The table below lists the density of states near the Fermi level and change in volume per atom of 17 sulfur-doped crystals, all calculated with PBE+D3(BJ) in VASP.

```
crystal     crystal structure                     defect  DOS within 0.4 eV of the Fermi level (states/eV per atom)  change in volume (%)
Pt3Te2Se4                P3m1  S-doped, cell of 36 atoms                                                        0.3                -0.584
TaAsCl                  P-6m2  S-doped, cell of 24 atoms                                                        0.5                -0.426
PtSe2               CdI2 type  S-doped, cell of 27 atoms                                                        0.3                -0.569
NbTeSe                  P-3m1  S-doped, cell of 24 atoms                                                        0.7                -0.366
HfSnSe4                  P2/m  S-doped, cell of 24 atoms                                                        0.2                -0.621
P                        Cmce  S-doped, cell of 24 atoms                                                        0.2                -0.435
IrRuBr6                 P-31m  S-doped, cell of 24 atoms                                                        0.5                -0.914
TiMoSe4                 P-6m2  S-doped, cell of 24 atoms                                                        0.3                -0.681
ZrPtTeSe3                P3m1  S-doped, cell of 24 atoms                                                        0.2                -1.821
Pt2SnSe6                P-3m1  S-doped, cell of 36 atoms                                                        0.2                -0.394
Hf3Te2Se4               P-3m1  S-doped, cell of 36 atoms                                                        0.2                -0.793
Sr2CuBr2O2             I4/mmm  S-doped, cell of 35 atoms                                                        0.2                -1.473
CuIBr                   P-4m2  S-doped, cell of 24 atoms                                                        0.9                -2.345
TaWSe4                  P-6m2  S-doped, cell of 24 atoms                                                        0.4                -0.713
PdTeSe                   P3m1  S-doped, cell of 36 atoms                                                        0.5                -0.588
PtPBr                    P3m1  S-doped, cell of 27 atoms                                                        0.2                -4.411
InAgI4                  P-3m1  S-doped, cell of 36 atoms                                                        0.7                -1.698
```

Across the table, the change in volume per atom ranges from -4.411 % for S-doped PtPBr to -0.366 % for S-doped NbTeSe. Comparing the change in volume per atom with the density of states near the Fermi level across the table reveals no systematic trend. Averaged over the 4 entries that contain bromine, the change in volume per atom is -2.286 %, whereas the remaining crystals average -0.745 %.